This table holds calculated values for 14 crystals that contain tellurium. It gives their Young's modulus and heat capacity at 300 K. PBEsol in Quantum ESPRESSO was used.

| crystal | structure | Young's modulus (GPa) | isobaric heat capacity at 300 K (J/(K·mol of atoms)) |
|---|---|---|---|
| Be4TeS3 | P-43m | 140.7 | 19.05 |
| YTe | WC type | 96.9 | 25.35 |
| Pb4TeSe3 | Pm-3m | 72.4 | 26.11 |
| InTe | Immm | 66.3 | 25.72 |
| ZnTe | zinc blende | 62.7 | 24.14 |
| La3PbTe4 | Pm-3m | 59.1 | 25.43 |
| SrCaTe2 | P4/mmm | 58.2 | 24.85 |
| Zn3HgTe4 | P-43m | 54.3 | 24.29 |
| Zn3CdTe4 | P-43m | 54.0 | 24.25 |
| TeSe | C2 | 50.4 | 24.75 |
| HgZnTe2 | R3m | 46.2 | 24.41 |
| Cd4Te3Se | P-43m | 38.5 | 24.34 |
| MgHg3Te4 | P-43m | 34.4 | 24.29 |
| Na3LiTe2 | Pn-3m | 26.8 | 24.98 |

The Young's modulus and the heat capacity at 300 K show no clear relation in this table. The heat capacity at 300 K ranges from 19.05 J/(K·mol of atoms) for Be4TeS3 to 26.11 J/(K·mol of atoms) for Pb4TeSe3.